### Crystals that contain selenium and their minimum direct gaps

The table lists the minimum direct gaps of 11 crystals that contain selenium, calculated with HSE06@PBE in GPAW 26.7.0. The calculations used structures that had previously been relaxed with PBE. Unlike the other columns, the mean atomic mass was not calculated but taken from the formula.

```
crystal      structure  mean atomic mass (u)  minimum direct gap (eV)
Be2SeS           P-4m2                  32.3                    3.648
Mg3Se2S          I-4m2                  43.8                    3.611
MgBeSe2         P6_3mc                  47.8                    3.558
Mg3ZnSe4            Cm                  56.8                    2.913
MgZn2Se3          Pmm2                  65.3                    2.457
MgZn3Se4          Pmm2                  67.0                    2.395
SnSeS              R3m                  76.6                    1.361
Na2WSe4         spinel                  78.0                    2.113
Rb2SeBr6         Fm-3m                  81.0                    2.867
NaBiSe2          Fd-3m                  97.5                    2.102
Hg3PbTe2Se2         Pm                 152.8                    0.808
```

The minimum direct gap is largest for Be2SeS and smallest for Hg3PbTe2Se2. On the whole, the minimum direct gap and the mean atomic mass move in opposite directions, with a larger minimum direct gap mostly matching a lower mean atomic mass. Rb2SeBr6 and MgZn3Se4 run against this tendency. Rb2SeBr6 has the larger minimum direct gap of the two (2.867 eV against 2.395 eV), yet its mean atomic mass is higher (81.0 u against 67.0 u).